The following table contains 8 crystals of space group Amm2 that contain sulfur. For each, the density and band gap were computed with PBEsol in VASP. Measured band gaps are typically larger than those calculated with PBEsol. Calculations of this kind do not establish whether all of these crystals can be synthesised, and some of them exist only on paper.

```
crystal       density (g/cm³)  band gap (eV)
WMoSO3                    8.0           0.00
ZrTi3S6O2                 3.7           0.00
Sn6SeS5                   5.6           0.00
Ta3CS2                   11.2           0.00
LiNbS3                    2.9           0.21
Mg2ZnHgSe2S2              4.6           1.19
CsK5S6                    2.3           1.46
Mg2CrSO8                  3.1           2.54
```

Of the crystals in the table, Ta3CS2 has the highest density at 11.2 g/cm³, and CsK5S6 the lowest at 2.3 g/cm³. Crystals with a larger band gap tend to have a lower density, although the relation is not strict. Not every pair follows the trend, however. Mg2ZnHgSe2S2 has a larger band gap than ZrTi3S6O2, with 1.19 eV compared with 0.00 eV, but its density of 4.6 g/cm³ is higher than the 3.7 g/cm³ of ZrTi3S6O2.